Elastic constant C44, elastic constant C33, volume per atom and bulk modulus of crystals of space group I-4m2

Below are 13 crystals of space group I-4m2. For each, elastic constant C44, elastic constant C33, volume per atom and bulk modulus were computed with LDA in the unnamed code.

```json
[
  {"crystal": "CaCoNiSn2", "C44 (GPa)": 15.25, "C33 (GPa)": 135.6, "volume per atom (Å³)": 18.94, "bulk modulus (GPa)": 88},
  {"crystal": "YNbSiGeO8", "C44 (GPa)": 89.63, "C33 (GPa)": 450.5, "volume per atom (Å³)": 11.14, "bulk modulus (GPa)": 218},
  {"crystal": "NbAlSiGeO8", "C44 (GPa)": 51.67, "C33 (GPa)": 468.6, "volume per atom (Å³)": 9.90, "bulk modulus (GPa)": 238},
  {"crystal": "Si2Ge3C", "C44 (GPa)": 81.19, "C33 (GPa)": 180.5, "volume per atom (Å³)": 17.48, "bulk modulus (GPa)": 103},
  {"crystal": "LuNbSiGeO8", "C44 (GPa)": 94.21, "C33 (GPa)": 463.3, "volume per atom (Å³)": 10.94, "bulk modulus (GPa)": 224},
  {"crystal": "LaNbSi2O8", "C44 (GPa)": 59.41, "C33 (GPa)": 457.4, "volume per atom (Å³)": 11.50, "bulk modulus (GPa)": 201},
  {"crystal": "LaNbSiGeO8", "C44 (GPa)": 64.40, "C33 (GPa)": 402.4, "volume per atom (Å³)": 11.87, "bulk modulus (GPa)": 200},
  {"crystal": "Si2Pb3C", "C44 (GPa)": 35.23, "C33 (GPa)": 86.0, "volume per atom (Å³)": 24.98, "bulk modulus (GPa)": 61},
  {"crystal": "CaCoNiSi2", "C44 (GPa)": 89.75, "C33 (GPa)": 200.7, "volume per atom (Å³)": 14.22, "bulk modulus (GPa)": 127},
  {"crystal": "Si2Sn3C", "C44 (GPa)": 51.88, "C33 (GPa)": 122.0, "volume per atom (Å³)": 22.42, "bulk modulus (GPa)": 79},
  {"crystal": "YNbSiGeS8", "C44 (GPa)": 35.84, "C33 (GPa)": 220.4, "volume per atom (Å³)": 20.97, "bulk modulus (GPa)": 89},
  {"crystal": "ScNbSiGeO8", "C44 (GPa)": 99.07, "C33 (GPa)": 475.8, "volume per atom (Å³)": 10.51, "bulk modulus (GPa)": 230},
  {"crystal": "LaNbGe2O8", "C44 (GPa)": 54.03, "C33 (GPa)": 420.9, "volume per atom (Å³)": 12.33, "bulk modulus (GPa)": 188}
]
```

Sort the rows by bulk modulus, and the elastic constant C33 mostly rises along with it. Compare YNbSiGeO8 with LaNbSi2O8. The bulk modulus is 218 GPa for YNbSiGeO8 and 201 GPa for LaNbSi2O8. The elastic constant C33 is 450.5 GPa and 457.4 GPa. So YNbSiGeO8 has the higher bulk modulus and yet the lower elastic constant C33. Down one group of the periodic table: Si2Ge3C 180.5 GPa, Si2Sn3C 122.0 GPa, Si2Pb3C 86.0 GPa. The elastic constant C33 falls at each step.